# Table of electron affinity, ionisation energy and minimum direct gap for films with (110) faces that contain phosphorus

The table lists electron affinity, ionisation energy and minimum direct gap for 7 films with (110) faces that contain phosphorus, calculated with r2SCAN in GPAW 26.7.0. These calculations start from structures that had already been relaxed with PBEsol.

```
crystal	crystal structure	film	electron affinity (eV)	ionisation energy (eV)	minimum direct gap (eV)
BP(110)	zinc blende	14.4 Å	5.09	5.689	1.64
YInP2(110)	–	8 Å, Y at the surface	3.77	4.580	0.98
GaP(110)	zinc blende	3.8 Å	3.70	5.847	2.42
Ga5Sb2P3(110)	–	10 Å, Sb at the surface	4.10	4.251	0.77
AlP(110)	zinc blende	9.7 Å	4.69	6.000	1.58
SrCaPBr(110)	P4/mmm	6.1 Å	2.35	3.647	1.30
InP(110)	zinc blende	18.7 Å	4.05	5.407	1.36
```

No crystal here exceeds the ionisation energy of AlP(110), which is 6.000 eV, and none falls below that of SrCaPBr(110), which is 3.647 eV. The ionisation energy and the minimum direct gap tend to rise together: a higher ionisation energy usually comes with a larger minimum direct gap. An exception appears with YInP2(110) (ionisation energy 4.580 eV, minimum direct gap 0.98 eV) and SrCaPBr(110) (ionisation energy 3.647 eV, minimum direct gap 1.30 eV): the crystal with the higher ionisation energy, YInP2(110), has the smaller minimum direct gap.